## Calculated distance to the site's neighbours and change in volume per atom of point defects in crystals that contain selenium

We consider here 10 point defects in crystals that contain selenium, whose distance to the site's neighbours and change in volume per atom were computed with r2SCAN in VASP and are listed in the table that follows.

| crystal | crystal structure | defect | mean distance to neighbours (Å) | change in volume (%) |
|---|---|---|---|---|
| MnSe2O6 | P2_1/c | 12.5% Sb | 1.935 | 0.319 |
| AlCuSeS | R3m | 25% Pt | 2.350 | 1.834 |
| GaCuSe2 | I-42d | 12.5% Hf | 2.547 | 1.698 |
| Mg3Cd3Te5Se | P3m1 | Ga-doped, cell of 36 atoms | 2.792 | 0.108 |
| MgCd2Te2Se | P3m1 | Br-doped, cell of 24 atoms | 2.915 | 2.722 |
| MgSn2Pb3Se6 | P3m1 | 16.7% Sb | 2.920 | -0.501 |
| Sn4Se5S3 | Cm | Sb-doped, cell of 24 atoms | 2.935 | 1.196 |
| Te5Se | C2 | Bi-doped, cell of 36 atoms | 2.952 | -0.461 |
| PbSe | rock salt | P-doped, cell of 32 atoms | 2.957 | -1.314 |
| Pb4Te3Se | P4/mmm | 8.33% Sb | 3.196 | -0.563 |

In most cases, the crystal with the larger distance to the site's neighbours of a given pair is the one with the smaller change in volume per atom. The tendency does not hold for Br-doped MgCd2Te2Se and MnSe2O6 with 12.5% Sb. Although the distance to the site's neighbours of Br-doped MgCd2Te2Se is larger (2.915 Å as against 1.935 Å), its change in volume per atom of 2.722 % is larger than the 0.319 % of MnSe2O6 with 12.5% Sb. The tendency is also broken by Sb-doped Sn4Se5S3 and Ga-doped Mg3Cd3Te5Se. Of the two, Sb-doped Sn4Se5S3 has the larger distance to the site's neighbours, 2.935 Å as against 2.792 Å, while its change in volume per atom (1.196 %) is nonetheless larger than that of Ga-doped Mg3Cd3Te5Se (0.108 %). Consider MgSn2Pb3Se6 with 16.7% Sb and Sb-doped Sn4Se5S3. Their distances to the site's neighbours are nearly equal, 2.920 Å against 2.935 Å, whereas their changes in volume per atom, -0.501 % against 1.196 %, are not. The 3 crystals that contain lead have a mean change in volume per atom of -0.793 %, the remainder one of 1.059 %.